### Calculated values: bulk modulus and formation energy of crystals that contain hafnium

Below are 14 crystals that contain hafnium with their bulk modulus and formation energy. The values come from calculations with MACE-MPA-0, run in MACE. Unlike the other values, the mean atomic mass follows directly from the formula. Calculations of this kind do not show whether all of these crystals can be made. Some exist only on paper.

| crystal | structure | mean atomic mass (u) | bulk modulus (GPa) | formation energy (eV/atom) |
|---|---|---|---|---|
| SrHfO2 | R3m | 74.5 | 71 | -2.588 |
| HfTiSi4 | F222 | 56.4 | 154 | -0.486 |
| ZrHf2S3 | R32 | 90.7 | 169 | -1.491 |
| ZrHfSi4Sn2O16 | P-4m2 | 36.5 | 201 | -2.765 |
| HfC | P6_3/mmc | 95.3 | 208 | -0.700 |
| HfNb3O8 | Pmmm | 48.8 | 218 | -2.833 |
| ZrHfNbGeO8 | P222 | 46.9 | 218 | -2.928 |
| Hf3V2N5 | R-3m | 70.7 | 241 | -1.481 |
| ZrHf2VN4 | P3m1 | 69.4 | 242 | -1.519 |
| HfW2CN2 | P-3m1 | 97.7 | 252 | -0.624 |
| Hf3NbO8 | Pm-3m | 63.0 | 264 | -3.364 |
| ZrHf3N4 | Cmmm | 85.3 | 272 | -1.805 |
| ZrHf5C6 | C2/m | 88.0 | 284 | -1.002 |
| HfNb3C4 | Pmmn | 63.2 | 314 | -0.590 |

Of these crystals, HfNb3C4 has the highest bulk modulus, at 314 GPa. SrHfO2 has the lowest bulk modulus, at 71 GPa. Knowing the bulk modulus of a crystal here says little about its mean atomic mass. Averaged over the 4 crystals that contain carbon, the bulk modulus is 264 GPa. For the others it is 205 GPa.